**Crystals that contain gallium: maximum atomic spin moments**

The table lists maximum atomic spin moments for 14 crystals that contain gallium, calculated with r2SCAN in VASP. Relaxation of the structures had been done separately with PBEsol. Mean atomic masses are derived from the formulas, not from the calculations.

```json
[
  {"crystal": "TiGa3O6", "structure": "R3", "max. spin moment of an atom (μB)": 0.87, "mean atomic mass (u)": 35.30},
  {"crystal": "GaCuSn2O6", "structure": "Pmm2", "max. spin moment of an atom (μB)": 0.17, "mean atomic mass (u)": 46.67},
  {"crystal": "GaFe3B", "structure": "Pm-3m", "max. spin moment of an atom (μB)": 2.18, "mean atomic mass (u)": 49.61},
  {"crystal": "GaFe3C", "structure": "Pm-3m", "max. spin moment of an atom (μB)": 2.01, "mean atomic mass (u)": 49.85},
  {"crystal": "Gd2AlGaO6", "structure": "R3", "max. spin moment of an atom (μB)": 6.76, "mean atomic mass (u)": 50.72},
  {"crystal": "La2GaRuO6", "structure": "P4/mmm", "max. spin moment of an atom (μB)": 0.76, "mean atomic mass (u)": 54.46},
  {"crystal": "Mn2GaCo4Si", "structure": "P4/nmm", "max. spin moment of an atom (μB)": 3.10, "mean atomic mass (u)": 55.43},
  {"crystal": "Mn2GaCo4Si", "structure": "P4/mmm", "max. spin moment of an atom (μB)": 3.19, "mean atomic mass (u)": 55.43},
  {"crystal": "LiGa4Fe6", "structure": "R-3m", "max. spin moment of an atom (μB)": 2.41, "mean atomic mass (u)": 56.45},
  {"crystal": "Mn3Ga", "structure": "I4/mmm", "max. spin moment of an atom (μB)": 3.38, "mean atomic mass (u)": 58.63},
  {"crystal": "MnGaFe", "structure": "P6_3/mmc", "max. spin moment of an atom (μB)": 3.41, "mean atomic mass (u)": 60.17},
  {"crystal": "Mn3GaCo3Ge", "structure": "P4mm", "max. spin moment of an atom (μB)": 2.97, "mean atomic mass (u)": 60.50},
  {"crystal": "Eu2Al3Ga", "structure": "R-3m", "max. spin moment of an atom (μB)": 6.50, "mean atomic mass (u)": 75.76},
  {"crystal": "SrEuGa8", "structure": "C2/m", "max. spin moment of an atom (μB)": 6.52, "mean atomic mass (u)": 79.74}
]
```

- The maximum atomic spin moment ranges from 0.17 μB for GaCuSn2O6 to 6.76 μB for Gd2AlGaO6.
- The data show a tendency for mean atomic mass to increase with maximum atomic spin moment: entries with a larger maximum atomic spin moment mostly have a higher mean atomic mass.
- The tendency does not hold for Gd2AlGaO6 compared with Mn3GaCo3Ge. With maximum atomic spin moment values of 6.76 μB and 2.97 μB, their mean atomic masses are 50.72 u and 60.50 u, so the mean atomic mass of Gd2AlGaO6 is lower.